For 8 crystals that contain hafnium, the band gaps shown below come from calculations with RPBE, run in Quantum ESPRESSO. The structures themselves come from an earlier relaxation with PBE. No calculation was needed for the mean atomic mass, which the formula determines.

```
crystal    structure  mean atomic mass (u)  band gap (eV)
HfTaCN           R3m                  96.4          0.000
ZrHfN         Pmn2_1                  94.6          0.000
HfTiSiGe        Pmm2                  81.8          0.000
HfNbC2        P4/mmm                  73.9          0.000
HfO2          rutile                  70.2          4.139
ZrHfO4        P4/mmm                  55.6          3.427
HfSiO4          Ima2                  45.1          4.490
Zr2HfSiO8       Cmm2                  43.1          2.682
```

- Split the table in two. The 4 crystals that contain oxygen average 3.684 eV in band gap, the remainder 0.000 eV.
- Where the mean atomic mass is higher, the band gap is mostly smaller.
- The tendency has exceptions, among them HfO2 and Zr2HfSiO8. Although the mean atomic mass of HfO2 is higher, at 70.2 u against 43.1 u, its band gap is larger: 4.139 eV against 2.682 eV.